### Table of maximum zone-centre phonon frequency without LO shift and Young's modulus: crystals that contain calcium

Calculated with PBE in SIESTA, the maximum zone-centre phonon frequency without LO shift and Young's modulus of 8 crystals that contain calcium are listed here.

| crystal | structure | max. phonon at Γ, no LO shift (cm⁻¹) | Young's modulus (GPa) |
|---|---|---|---|
| CaMn2AsP | P3m1 | 340.07 | 90.48 |
| CaCdGeSe3 | P-6 | 173.15 | 26.61 |
| CaSc2CO2 | I4/mmm | 686.61 | 119.50 |
| Ca2AsH | P4/mmm | 794.44 | 74.73 |
| Ca4Li2CdAg | R-3m | 262.94 | 36.01 |
| Ca4Li2CdHg | R-3m | 266.77 | 38.71 |
| Ca3P4 | Fdd2 | 399.56 | 76.47 |
| CaLiAlAg | F-43m | 306.20 | 30.69 |

- Ca2AsH has the highest maximum zone-centre phonon frequency without LO shift in the table, 794.44 cm⁻¹. The lowest belongs to CaCdGeSe3, with 173.15 cm⁻¹.
- A higher Young's modulus tends to go with a higher maximum zone-centre phonon frequency without LO shift, though not without exceptions.
- CaMn2AsP and Ca2AsH go against this tendency. The Young's modulus of CaMn2AsP is 90.48 GPa and that of Ca2AsH is 74.73 GPa, but the maximum zone-centre phonon frequency without LO shift of CaMn2AsP, 340.07 cm⁻¹, is lower than that of Ca2AsH, 794.44 cm⁻¹.
- Averaged over the 3 crystals that contain cadmium, the maximum zone-centre phonon frequency without LO shift is 234.29 cm⁻¹, against 505.38 cm⁻¹ for the rest.